**Minimum direct gap and volume per atom for crystals of three elements**

This table gives the minimum direct gap and volume per atom of 11 crystals of three elements. The values come from r2SCAN calculations run in GPAW. The mean atomic mass was taken from the formula, not from the calculations.

| crystal | mean atomic mass (u) | minimum direct gap (eV) | volume per atom (Å³) |
|---|---|---|---|
| Si3GeO8 (Pmmm) | 23.7 | 4.799 | 8.24 |
| K3InCl6 (Fm-3m) | 44.5 | 4.409 | 31.60 |
| Zr2Al2O7 (C2/m) | 31.7 | 4.123 | 12.68 |
| Ge2SiN4 (Pm) | 32.8 | 3.415 | 11.73 |
| Al3AsP2 (P3m1) | 36.3 | 2.923 | 21.35 |
| SiGe2C3 (P3m1) | 34.9 | 2.506 | 11.71 |
| AlGa4As5 (R3m) | 68.0 | 1.133 | 22.91 |
| B2BiAs (P-4m2) | 76.4 | 0.869 | 16.85 |
| Ca2AuN (Heusler) | 72.8 | 0.780 | 18.96 |
| Y2ZnSe4 (spinel) | 79.9 | 0.652 | 26.77 |
| GaCuS2 (R3m) | 49.3 | 0.629 | 17.38 |

Among these crystals, the volume per atom is largest for K3InCl6 (31.60 Å³). It is smallest for Si3GeO8 (8.24 Å³). In most cases, the crystal with the higher mean atomic mass also has the larger volume per atom. Some pairs break this pattern. Against the trend, the volume per atom of B2BiAs is smaller than that of K3InCl6, at 16.85 Å³ against 31.60 Å³. This holds although the mean atomic mass of B2BiAs is higher, at 76.4 u against 44.5 u. Likewise, SiGe2C3 runs against the tendency when compared with Zr2Al2O7. Its mean atomic mass of 34.9 u is higher than the 31.7 u of Zr2Al2O7. Its volume per atom of 11.71 Å³ is smaller than the 12.68 Å³ of Zr2Al2O7. A mean volume per atom of 10.56 Å³ holds for the 3 crystals that contain germanium. The remaining crystals give a mean of 21.06 Å³.